Crystals of space group I-4 that contain tellurium: lattice parameter a and band gap

The lattice parameter a and band gap given here for 9 crystals of space group I-4 that contain tellurium are computed values. They come from LDA calculations carried out with CP2K 2026.2.

<table>
<tr><th>crystal</th><th>a (Å)</th><th>band gap (eV)</th></tr>
<tr><td>AlGaAg2Te4</td><td>6.243</td><td>0.667</td></tr>
<tr><td>In2HgTe4</td><td>6.194</td><td>0.505</td></tr>
<tr><td>Al2HgTe4</td><td>6.076</td><td>1.243</td></tr>
<tr><td>AlGaCdTe4</td><td>6.060</td><td>1.255</td></tr>
<tr><td>Ga2CdTe4</td><td>6.057</td><td>1.079</td></tr>
<tr><td>Ga2HgTe4</td><td>6.053</td><td>0.809</td></tr>
<tr><td>AlGaCu2Te4</td><td>5.967</td><td>0.663</td></tr>
<tr><td>ZnCu2GeTe4</td><td>5.954</td><td>0.000</td></tr>
<tr><td>ZnGa2Te4</td><td>5.890</td><td>0.891</td></tr>
</table>

Lattice parameter a and band gap show no clear relation in this table. In lattice parameter a, AlGaCu2Te4 and ZnCu2GeTe4 are almost the same, with 5.967 Å and 5.954 Å. In band gap, they differ markedly, with 0.663 eV and 0.000 eV.